This entry collects 8 tin vacancies. For each one, the outward shift of the neighbours and maximum shift of a host atom were calculated with MACE-MPA-0, and the runs were done in MACE.

```
crystal      crystal structure                                       defect  mean outward shift of neighbours (Å)  max. shift of a host atom (Å)
SiGeSnN4                    Pm   Sn vacancy (site 1 of 2), cell of 27 atoms                                 0.658                           0.99
Ge2Sn5C3                  P3m1   Sn vacancy (site 1 of 5), cell of 29 atoms                                 0.408                           0.45
GeSnO4                 P-42_1m                 Sn vacancy, cell of 23 atoms                                 0.064                           0.08
Si3GeSn4O16               Imm2   Sn vacancy (site 3 of 4), cell of 23 atoms                                 0.053                           0.11
SiSn3O8                   C2/m   Sn vacancy (site 1 of 2), cell of 35 atoms                                 0.051                           0.25
Nb4Sn3                  I4/mmm  Sn vacancy (14-fold site), cell of 34 atoms                                -0.043                           0.14
Si4SnC5                    R3m                 Sn vacancy, cell of 39 atoms                                -0.108                           0.18
Si3Sn                    P-4m2                 Sn vacancy, cell of 31 atoms                                -0.452                           0.57
```

Knowing the maximum shift of a host atom of a crystal here tells you little about its outward shift of the neighbours, because the two do not track each other in any clear way.